Crystals with the cubic perovskite structure compared by Young's modulus and lattice parameter a

Below are the Young's modulus and lattice parameter a of 12 crystals with the cubic perovskite structure. All values come from PBE calculations run in CP2K.

```
crystal  Young's modulus (GPa)   a (Å)
SrTiO3                   271.2  3.9483
SrSnO3                   211.5  4.1275
HfGeO3                   204.2  4.0788
CaSnO3                   204.2  4.0781
ZrSnO3                   194.2  4.1854
ZrGeO3                   178.2  4.1407
SrPbO3                   152.5  4.3053
MgTlH3                    67.8  4.0692
KSnF3                     37.4  4.7485
CsPbBr3                   21.6  6.0321
RbPbI3                    16.9  6.4184
TlPbI3                    15.2  6.3782
```

The highest Young's modulus in the table belongs to SrTiO3 (271.2 GPa), and the lowest to TlPbI3 (15.2 GPa). On the whole, the lattice parameter a goes down as the Young's modulus goes up: where the Young's modulus is higher, the lattice parameter a is mostly smaller. One exception is SrSnO3 compared with MgTlH3: SrSnO3 has the higher Young's modulus of the two (211.5 GPa against 67.8 GPa), yet its lattice parameter a is larger (4.1275 Å against 4.0692 Å). The 7 crystals that contain oxygen have a mean Young's modulus of 202.3 GPa, compared with 31.8 GPa for the others.